### Crystals that contain cobalt: Debye temperature, Young's modulus, elastic constant C13 and longitudinal speed of sound

The table covers 10 crystals that contain cobalt. Each row gives Debye temperature, Young's modulus, elastic constant C13 and longitudinal speed of sound as calculated with SevenNet-l3i5, using SevenNet 0.13.0. This kind of calculation leaves open whether each of these crystals can be made, and a few of them exist only on paper.

```
crystal      structure  elastic Debye temperature (K)  Young's modulus (GPa)  C13 (GPa)  longitudinal speed of sound (km/s)
Fe5Co4Pt        P4/mmm                         420.57                  222.2     193.82                                5.53
TaVCo6           P-6m2                         378.45                  187.8     184.86                                5.65
CoNiCu2           P4mm                         418.93                  190.5     167.14                                5.72
Ta3Co3SiGe2        P-6                         296.32                  146.0     166.23                                4.68
TiCo6Mo          P-6m2                         382.16                  162.5     148.17                                5.69
ZrCoP            P-62m                         331.64                  111.8     146.41                                5.73
CoNiCuIr          P3m1                         314.58                  161.5     136.51                                4.70
Zn5CoO6           P3m1                         375.19                   98.7      98.51                                5.74
CoPdSO             R3m                         316.19                   92.0      87.37                                5.27
Al6CoCu2Ag        P3m1                         354.49                   92.3      75.42                                5.55
```

I see a tendency for the Young's modulus to be higher in crystals whose elastic constant C13 is higher. TaVCo6 and CoNiCu2 go against this: TaVCo6 has the higher elastic constant C13 (184.86 GPa against 167.14 GPa), yet its Young's modulus is lower, 187.8 GPa against 190.5 GPa. Al6CoCu2Ag has the lowest elastic constant C13, 75.42 GPa, and Fe5Co4Pt the highest, 193.82 GPa.